# Values of gap between filled and empty levels and maximum atomic spin moment in point defects in crystals that contain hydrogen

The table below lists the gap between filled and empty levels and maximum atomic spin moment of 13 point defects in crystals that contain hydrogen, all calculated with HSE06 in VASP. The crystal structures had been relaxed with r2SCAN before these calculations.

```
crystal,crystal structure,defect,gap between filled and empty levels (eV),max. spin moment of an atom (μB)
Ba2H3NO6,P-62m,"K-doped, cell of 24 atoms",0.16,0.139
LiHF2,R-3m,"S-doped, cell of 32 atoms",0.00,0.562
LaYH6O6,P-6,"H vacancy (site 2 of 2), cell of 27 atoms",2.55,0.720
NaHO,–,"25% P, sheet",0.00,0.413
MnH4Cl2O2,C2/m,"Br-doped, cell of 36 atoms",4.96,4.594
MgH2,rutile,"Cu-doped, cell of 48 atoms",1.56,0.484
Al5HO8,P6_3mc,"Zn-doped, cell of 28 atoms",0.00,0.257
CoH4Cl2O2,C2/m,25% Te,0.00,2.627
AgHF2,R-3m,"H vacancy, cell of 31 atoms",0.00,0.116
YHSe,P-6m2,"N-doped, cell of 24 atoms",0.41,0.570
NaHS,P2_1/m,"Na vacancy, cell of 35 atoms",0.00,0.123
BaH2,Pnma,"La-doped, cell of 24 atoms",0.00,0.098
MnNiHO3,Cmc2_1,"Mn vacancy, cell of 23 atoms",1.71,2.966
```

The maximum atomic spin moment is largest for Br-doped MnH4Cl2O2 (4.594 μB) and smallest for La-doped BaH2 (0.098 μB). Crystals with a larger gap between filled and empty levels mostly show a larger maximum atomic spin moment too, although not every pair need follow this. K-doped Ba2H3NO6 and S-doped LiHF2 run against this pattern. K-doped Ba2H3NO6 has the larger gap between filled and empty levels (0.16 eV vs. 0.00 eV), and still its maximum atomic spin moment, 0.139 μB, is smaller than the 0.562 μB found for S-doped LiHF2. Of the crystals listed, 7 contain oxygen. Their maximum atomic spin moment averages 1.674 μB, against 0.326 μB for the remaining ones.